Fermi velocity and net spin moment per atom of crystals that contain nickel

The table below contains 12 crystals that contain nickel. For each of them it gives the Fermi velocity and net spin moment per atom, which were calculated with PBEsol using GPAW. Before these calculations, all structures were relaxed with a different method, PBE.

| crystal | structure | mean Fermi velocity (×10⁵ m/s) | net moment per atom (μB) |
|---|---|---|---|
| MnInNi2 | Heusler | 4.54 | 1.063 |
| MnGaNi2 | Heusler | 4.18 | 1.018 |
| TaFeNiPt | P4mm | 3.15 | 0.860 |
| FeNiPtMo | P4mm | 3.13 | 0.839 |
| FeNiIr2 | P4/mmm | 3.07 | 0.847 |
| CoNi2Pd | P4/mmm | 3.04 | 0.832 |
| CoNiCuPt | P4mm | 2.98 | 0.608 |
| MnFeNi2 | Pmmm | 2.92 | 1.834 |
| GaFeNiPt | F-43m | 2.87 | 0.836 |
| Ni2Pt | CdI2 type | 2.77 | 0.537 |
| Ni2Rh | CdI2 type | 2.70 | 0.623 |
| Ni3Pt | Cu3Au type | 2.53 | 0.624 |

- The highest Fermi velocity in the table belongs to MnInNi2, at 4.54 ×10⁵ m/s. The lowest belongs to Ni3Pt, at 2.53 ×10⁵ m/s.
- As a general tendency, the net spin moment per atom is larger where the Fermi velocity is higher.
- FeNiPtMo and MnFeNi2 go against this tendency. The Fermi velocity of FeNiPtMo (3.13 ×10⁵ m/s) is higher than that of MnFeNi2 (2.92 ×10⁵ m/s), yet its net spin moment per atom (0.839 μB) is smaller than the net spin moment per atom of MnFeNi2 (1.834 μB).